The table below lists the distance to the site's neighbours and substitution energy of 6 zinc-doped crystals that contain tellurium, all calculated with r2SCAN+rVV10 in the unnamed code.

| crystal | crystal structure | defect | mean distance to neighbours (Å) | substitution energy (eV) |
|---|---|---|---|---|
| Hg3TeS2 | P3m1 | Zn-doped, cell of 24 atoms | 2.4647 | -1.0 |
| GeSb2Te4 | R3m | Zn-doped, cell of 28 atoms | 2.6040 | -0.6 |
| BiSb5Te6Se3 | Cm | Zn-doped, cell of 30 atoms | 2.9348 | 0.0 |
| Al4TeSeS2 | P3m1 | Zn-doped, cell of 32 atoms | 2.6110 | 0.5 |
| PbTe | rock salt | Zn-doped, cell of 32 atoms | 3.1795 | 0.7 |
| Mg2AlAgTe4 | I-42m | Zn-doped, cell of 40 atoms | 2.6319 | 1.3 |

Looking down the substitution energy column, the largest value belongs to Zn-doped Mg2AlAgTe4 (1.3 eV) and the smallest to Zn-doped Hg3TeS2 (-1.0 eV). On the whole, crystals with a larger distance to the site's neighbours also have a higher substitution energy, though not every pair follows this. Not all crystals follow this pattern. The distance to the site's neighbours is larger for Zn-doped BiSb5Te6Se3 (2.9348 Å) than for Zn-doped Al4TeSeS2 (2.6110 Å), whereas the substitution energy of Zn-doped BiSb5Te6Se3 (0.0 eV) is lower than that of Zn-doped Al4TeSeS2 (0.5 eV).